**The elastic constant C12, Young's modulus and elastic constant C44 of crystals that contain indium**

Calculations with HSE06 in the unnamed plane-wave code have given us the elastic constant C12, Young's modulus and elastic constant C44 of 12 crystals that contain indium, which are set out in the table below.

| crystal | C12 (GPa) | Young's modulus (GPa) | C44 (GPa) |
|---|---|---|---|
| Y3InO (Pm-3m) | 56.3 | 123.5 | 52.7 |
| GaIn3Sb2P2 (R3m) | 35.1 | 78.8 | 26.7 |
| Ta3In (P4/mmm) | 150.0 | 220.9 | 107.2 |
| InNiSn (half-Heusler) | 60.5 | 115.5 | 41.5 |
| In4CoPd (P4/mmm) | 69.0 | 95.1 | 36.0 |
| In3BN4 (P-43m) | 141.9 | 229.2 | 113.9 |
| InSb2BrO4 (P4/mmm) | 121.2 | 105.1 | 22.1 |
| GaIn4N5 (R-3m) | 153.6 | 257.6 | 104.1 |
| InMo3 (P4/mmm) | 148.8 | 228.7 | 114.7 |
| InCuO2 (R-3m) | 80.2 | 112.0 | 19.3 |
| InAuSn (half-Heusler) | 56.9 | 50.4 | 18.1 |
| In2Rh (P4/mmm) | 38.5 | 126.2 | 40.2 |

The table suggests that a higher elastic constant C44 goes, more often than not, with a higher Young's modulus. Against this trend, GaIn3Sb2P2 combines a higher elastic constant C44 than InCuO2 (26.7 GPa versus 19.3 GPa) with a Young's modulus that is lower (78.8 GPa versus 112.0 GPa). Likewise, InMo3 does not follow the pattern when set beside GaIn4N5. Its elastic constant C44 is higher (114.7 GPa compared with 104.1 GPa), while its Young's modulus is lower (228.7 GPa compared with 257.6 GPa). If we group together the 3 crystals that contain oxygen, their mean elastic constant C44 comes to 31.4 GPa, while the other crystals average 66.9 GPa.